Results for crystals of space group I422: density and mean nearest-neighbour distance

For this sheet I ran PET-MAD-S 1.6 calculations in UPET on 12 crystals of space group I422. The table gives the resulting density and mean nearest-neighbour distance. The mean atomic mass is not a result of my calculations. It follows directly from the formula.

| crystal | mean atomic mass (u) | density (g/cm³) | mean nearest-neighbour distance (Å) |
|---|---|---|---|
| CsKH2F4 | 31.25 | 3.21 | 1.591 |
| Al4CuRh | 45.73 | 5.04 | 2.546 |
| NaAgAu2F8 | 56.40 | 6.54 | 2.034 |
| Al4CuIr | 60.62 | 6.65 | 2.552 |
| Al4CuPt | 61.09 | 6.62 | 2.569 |
| GaIn3P4 | 67.26 | 5.65 | 2.706 |
| Sr2Hf2TeO5 | 73.98 | 7.42 | 2.337 |
| NaCuB2Te4 | 77.32 | 5.78 | 2.482 |
| Ta2Se8I | 101.87 | 6.08 | 2.519 |
| GaIn3Te4 | 115.57 | 5.97 | 3.018 |
| In4CuAu | 119.97 | 9.52 | 2.839 |
| AuPdPb4 | 188.70 | 12.58 | 3.009 |

In this table GaIn3Te4 has the largest mean nearest-neighbour distance, 3.018 Å, and CsKH2F4 the smallest, 1.591 Å. Crystals with a higher mean atomic mass mostly have a larger mean nearest-neighbour distance as well. Not every pair follows this. For Sr2Hf2TeO5 the mean atomic mass is 73.98 u and for Al4CuRh it is 45.73 u, so Sr2Hf2TeO5 has the higher mean atomic mass, yet the mean nearest-neighbour distance of Sr2Hf2TeO5, 2.337 Å, is smaller than that of Al4CuRh, 2.546 Å.